Worked example: gap between filled and empty levels and maximum atomic spin moment of point defects in crystals that contain strontium

The values in the table are not measured but calculated: gap between filled and empty levels and maximum atomic spin moment for 13 point defects in crystals that contain strontium, obtained with PBE in CP2K. The structures were not relaxed with the same method: that step was done earlier with PBEsol.

```
crystal,crystal structure,defect,gap between filled and empty levels (eV),max. spin moment of an atom (μB)
BaSrI2F2,P2_1/m,"O-doped, cell of 24 atoms",1.254,0.65
Sr2CN2Cl2,C2/m,12.5% S,0.894,0.38
Sr2MgB2S6,C2/m,"P-doped, cell of 33 atoms",0.709,0.76
Sr2BBrN2,R-3m,"Sr vacancy, cell of 23 atoms",0.551,0.53
Sr2NCl,R-3m,"Sr vacancy, +1% biaxial strain in the (0001) plane, cell of 27 atoms",0.322,0.67
BaSrPI,R3m,"Ba vacancy, cell of 27 atoms",0.271,0.55
SrTiO3,P4/mmm,"P-doped, +1% biaxial strain in the (001) plane, cell of 30 atoms",0.241,0.78
BaSrTi2O6,Cm,"O vacancy (site 2 of 4), cell of 29 atoms",0.000,0.00
BaSrZrTiO6,F-43m,16.7% N,0.000,0.85
BaSrMgTeO6,F-43m,16.7% N,0.000,0.88
Sr2ZnN2,I4/mmm,"Al-doped, cell of 25 atoms",0.000,0.26
Ba5SrO6,C2/m,"O vacancy (next to 4 Ba and 2 Sr), cell of 23 atoms",0.000,0.00
Sr2NiMoO6,I4/m,"Sr vacancy, cell of 39 atoms",0.000,1.25
```

In this table, the maximum atomic spin moment and the gap between filled and empty levels show no clear relation. Splitting the table helps: the 6 crystals that contain oxygen average 0.040 eV in gap between filled and empty levels, while the others average 0.572 eV.